### Table of formation energy and electron mean free path at 300 K for crystals that contain niobium

We look at 11 crystals that contain niobium. The table gives their formation energy and electron mean free path at 300 K. The values were calculated in the unnamed code with PBEsol.

| crystal | structure | formation energy (eV/atom) | electron mean free path at 300 K (nm) |
|---|---|---|---|
| Ti3NbAl2N2 | P3m1 | -1.18 | 6.16 |
| Ta2NbCN2 | P-6m2 | -1.01 | 7.42 |
| Ta2NbCN2 | Pm | -0.99 | 9.09 |
| NbVCN | R3m | -0.87 | 1.89 |
| Nb2WCN2 | P-6m2 | -0.75 | 7.97 |
| Hf2Nb2C3 | I4/mmm | -0.69 | 2.90 |
| Ta3NbSi2 | Fmm2 | -0.61 | 5.03 |
| NbAlC | R3m | -0.28 | 11.97 |
| Nb3Ru | Fm-3m | -0.21 | 12.40 |
| NbMo3 | Fm-3m | -0.09 | 13.82 |
| NbW3 | P4/mmm | -0.06 | 25.25 |

The electron mean free path at 300 K ranges from 1.89 nm for NbVCN to 25.25 nm for NbW3. The formation energy and the electron mean free path at 300 K mostly rise together. A crystal with a higher formation energy usually has a longer electron mean free path at 300 K. The trend has exceptions. One is Ta3NbSi2. Its formation energy is -0.61 eV/atom, above the -0.99 eV/atom of Ta2NbCN2 (Pm). But its electron mean free path at 300 K, 5.03 nm, is shorter than the 9.09 nm of Ta2NbCN2 (Pm). Take the 6 crystals that contain carbon. Their electron mean free path at 300 K is 6.87 nm on average. The remaining crystals average 12.53 nm.